Computed values for films with (110) faces: surface energy and mean nearest-neighbour distance

Below are the surface energy and mean nearest-neighbour distance of 10 films with (110) faces. All values come from calculations with MEAM in LAMMPS 22 Jul 2025.

```
crystal      crystal structure    film  surface energy (J/m²)  mean nearest-neighbour distance (Å)
Ca(110)                    fcc   5.9 Å                   0.46                                3.754
Pd8Mo(110)              I4/mmm  17.4 Å                   1.62                                2.728
W(110)                     bcc   6.7 Å                   3.39                                2.692
NiPt(110)               P4/mmm   7.7 Å                   2.18                                2.585
CuPd(110)            CsCl type  10.5 Å                   1.49                                2.507
MnNi(110)            CsCl type   8.3 Å                   1.19                                2.498
Ni2Cu3(110)             I4/mmm   5.3 Å                   1.53                                2.485
Ni(110)                    fcc   6.2 Å                   2.18                                2.440
AlCo(110)            CsCl type   4.0 Å                   1.53                                2.418
AlCoNi(110)       half-Heusler   9.7 Å                   1.11                                2.358
```

In this table, the mean nearest-neighbour distance and the surface energy show no clear relation to each other. The largest mean nearest-neighbour distance belongs to Ca(110), at 3.754 Å. The smallest mean nearest-neighbour distance belongs to AlCoNi(110), at 2.358 Å.